## Density and elastic constant C13 of crystals that contain lead from calculation

Calculations with UPET at the PET-OMat-S level yielded the density and elastic constant C13 reported below for 16 crystals that contain lead.

\begin{tabular}{lrr}
\hline
crystal & density (g/cm³) & C13 (GPa) \\
\hline
PtPb2 (I4/mcm) & 13.78 & 48.0 \\
HgPdPb4 (I422) & 11.48 & 23.0 \\
AgAuPb6 (R-3m) & 11.27 & 42.5 \\
Zr3Hf2Pb (P-6m2) & 9.83 & 50.1 \\
YPbBi2 (P4/mmm) & 9.76 & 43.3 \\
LaMnPb2 (I4/mmm) & 9.10 & 35.6 \\
Ge3Pb2C3 (P3m1) & 7.88 & 7.3 \\
Pb3TeSeS (P3m1) & 7.76 & 33.9 \\
Pb2TeS (P4/mmm) & 7.56 & 15.1 \\
Pb3SeS2 (P-3m1) & 7.55 & 37.5 \\
Pb6SeS5 (P-3m1) & 7.45 & 38.0 \\
Ti4ZnPbC2 (P-6m2) & 6.81 & 54.5 \\
MgPb2Te2Se (I4/mmm) & 6.73 & 8.4 \\
MnGa2PbO6 (P-6m2) & 6.54 & 78.4 \\
ZnPbSeS (R3m) & 5.97 & 23.2 \\
Mg10ZnPb (P-62m) & 3.16 & 23.7 \\
\hline
\end{tabular}

The density ranges from 3.16 g/cm³ for Mg10ZnPb to 13.78 g/cm³ for PtPb2. The data do not reveal a clear dependence of the elastic constant C13 on the density. Ti4ZnPbC2 and MgPb2Te2Se are almost equal in density, at 6.81 g/cm³ and 6.73 g/cm³, but their elastic constants C13 of 54.5 GPa and 8.4 GPa are clearly distinct.